The substitution energy, distance to the site's neighbours and change in volume per atom of bismuth-doped crystals

We calculated the substitution energy, distance to the site's neighbours and change in volume per atom for 15 bismuth-doped crystals with PET-OMat-S in UPET 0.3.1. The results are given in the table.

<table>
<tr><th>crystal</th><th>crystal structure</th><th>defect</th><th>substitution energy (eV)</th><th>mean distance to neighbours (Å)</th><th>change in volume (%)</th></tr>
<tr><td>Mg6GaSb</td><td>Pmm2</td><td>Bi-doped, cell of 32 atoms</td><td>0.2</td><td>3.23</td><td>1.206</td></tr>
<tr><td>S</td><td>P3_121</td><td>Bi-doped, cell of 27 atoms</td><td>0.4</td><td>2.54</td><td>1.756</td></tr>
<tr><td>HgTe</td><td>zinc blende</td><td>Bi-doped, cell of 32 atoms</td><td>0.5</td><td>3.06</td><td>1.747</td></tr>
<tr><td>ZrTi2Pb3O9</td><td>P4mm</td><td>Bi-doped, cell of 30 atoms</td><td>1.0</td><td>2.33</td><td>-3.210</td></tr>
<tr><td>Ge2TeSe</td><td>R3m</td><td>Bi-doped, cell of 28 atoms</td><td>1.0</td><td>3.01</td><td>0.632</td></tr>
<tr><td>ScTaGe2Te2</td><td>P4mm</td><td>Bi-doped, cell of 24 atoms</td><td>1.1</td><td>2.93</td><td>2.916</td></tr>
<tr><td>SiGe</td><td>P3m1</td><td>Bi-doped, cell of 36 atoms</td><td>1.4</td><td>2.70</td><td>2.187</td></tr>
<tr><td>Cu</td><td>fcc</td><td>Bi-doped, cell of 27 atoms</td><td>1.6</td><td>2.69</td><td>5.455</td></tr>
<tr><td>Cd2TeSe</td><td>P3m1</td><td>Bi-doped, cell of 36 atoms</td><td>1.8</td><td>2.83</td><td>0.691</td></tr>
<tr><td>ZnCdSe2</td><td>P3m1</td><td>Bi-doped, cell of 32 atoms</td><td>2.6</td><td>2.77</td><td>1.926</td></tr>
<tr><td>ReMoTe2S2</td><td>Imm2</td><td>Bi-doped, cell of 24 atoms</td><td>2.6</td><td>2.86</td><td>8.665</td></tr>
<tr><td>PtSi</td><td>Pnma</td><td>Bi-doped, cell of 32 atoms</td><td>4.5</td><td>2.94</td><td>4.718</td></tr>
<tr><td>Si3Ge3N8</td><td>P-6</td><td>Bi-doped, cell of 28 atoms</td><td>5.0</td><td>2.14</td><td>4.253</td></tr>
<tr><td>TiO2</td><td>P4_2/mnm</td><td>Bi-doped, cell of 24 atoms</td><td>6.8</td><td>2.24</td><td>9.610</td></tr>
<tr><td>HfTi3O8</td><td>Immm</td><td>Bi-doped, cell of 36 atoms</td><td>6.9</td><td>2.23</td><td>3.769</td></tr>
</table>

Crystals with a larger change in volume per atom mostly had a higher substitution energy as well, though the tendency was not strict. This did not hold for Bi-doped ReMoTe2S2 and Bi-doped HfTi3O8. Although the change in volume per atom was larger for Bi-doped ReMoTe2S2 (8.665 %) than for Bi-doped HfTi3O8 (3.769 %), the substitution energy of Bi-doped ReMoTe2S2 (2.6 eV) was lower than that of Bi-doped HfTi3O8 (6.9 eV). We also recorded an exception for Bi-doped Mg6GaSb against Bi-doped ZrTi2Pb3O9. With change in volume per atom values of 1.206 % and -3.210 %, Bi-doped Mg6GaSb was the one with the larger change in volume per atom, but its substitution energy (0.2 eV) was lower than that of Bi-doped ZrTi2Pb3O9 (1.0 eV). Of all entries, Bi-doped HfTi3O8 had the highest substitution energy (6.9 eV) and Bi-doped Mg6GaSb the lowest substitution energy (0.2 eV). We split the table into the 3 crystals that contain oxygen and the others. The mean substitution energy was 4.9 eV for the first group and 1.9 eV for the second. We treated the defects as neutral and referred their energies to the pure elements as the source and sink of atoms.